The table below gives calculated values of the effective electron mass, lattice parameter a and elastic constant C13 for 12 crystals of space group R-3 that contain oxygen. All calculations used PBEsol as implemented in Quantum ESPRESSO.

| crystal | electron mass (mₑ) | a (Å) | C13 (GPa) |
|---|---|---|---|
| GaInO3 | 0.182 | 5.2327 | 120.29 |
| Li2SbPO6 | 0.627 | 4.8672 | 132.11 |
| LiBiO3 | 0.350 | 5.4743 | 18.34 |
| Al3InO6 | 0.381 | 4.9432 | 74.74 |
| ScInO3 | 0.434 | 5.4043 | 117.52 |
| ZnGeO3 | 0.233 | 4.9835 | 101.88 |
| MgZrB2O6 | 2.363 | 4.7560 | 84.01 |
| Y2ScAlO6 | 0.842 | 5.4641 | 60.70 |
| MgAg2C2O6 | 0.596 | 4.9519 | 70.33 |
| Li2NbBiO6 | 0.711 | 5.2085 | 92.50 |
| ZrCu2WO6 | 0.532 | 5.1903 | 171.38 |
| MgSiO3 | 0.394 | 4.7479 | 77.80 |

Within this set, the lattice parameter a shows no evident dependence on the elastic constant C13.

Some of these crystals exist only on paper, and calculations of this kind cannot tell whether all of them can be made.